## Crystals of space group Cm that contain nitrogen: maximum zone-centre phonon frequency without LO shift, minimum optical phonon frequency and density

The table lists the maximum zone-centre phonon frequency without LO shift, minimum optical phonon frequency and density of 9 crystals of space group Cm that contain nitrogen, calculated with SevenNet-0 in SevenNet.

| crystal | max. phonon at Γ, no LO shift (cm⁻¹) | min. optical phonon at Γ (cm⁻¹) | density (g/cm³) |
|---|---|---|---|
| Y3Sc2BN6 | 1175 | -466 | 4.81 |
| Al2B3P2N3 | 970 | -242 | 3.20 |
| Sc2Al3BN6 | 887 | -441 | 3.41 |
| YScGa2N4 | 653 | -111 | 5.85 |
| GaInB2N4 | 868 | 106 | 5.75 |
| YSc2In2N5 | 549 | 116 | 6.21 |
| WMo7N8 | 642 | 68 | 9.76 |
| YScAl2N4 | 695 | -128 | 4.53 |
| AlIn5As3N3 | 554 | 30 | 5.79 |

At 9.76 g/cm³, the density of WMo7N8 is the highest in the table. The lowest is that of Al2B3P2N3, at 3.20 g/cm³. The density and the maximum zone-centre phonon frequency without LO shift tend to move in opposite directions: a higher density usually goes with a lower maximum zone-centre phonon frequency without LO shift. The tendency does not hold for Y3Sc2BN6 and Sc2Al3BN6. Although the density of Y3Sc2BN6, 4.81 g/cm³, is higher than that of Sc2Al3BN6, 3.41 g/cm³, its maximum zone-centre phonon frequency without LO shift of 1175 cm⁻¹ is higher than the 887 cm⁻¹ of Sc2Al3BN6. The mean density is 4.23 g/cm³ for the 4 crystals that contain aluminium and 6.48 g/cm³ for the others.

The phonon frequencies below follow the usual convention: a negative value marks an imaginary frequency, which means the structure is unstable in this form.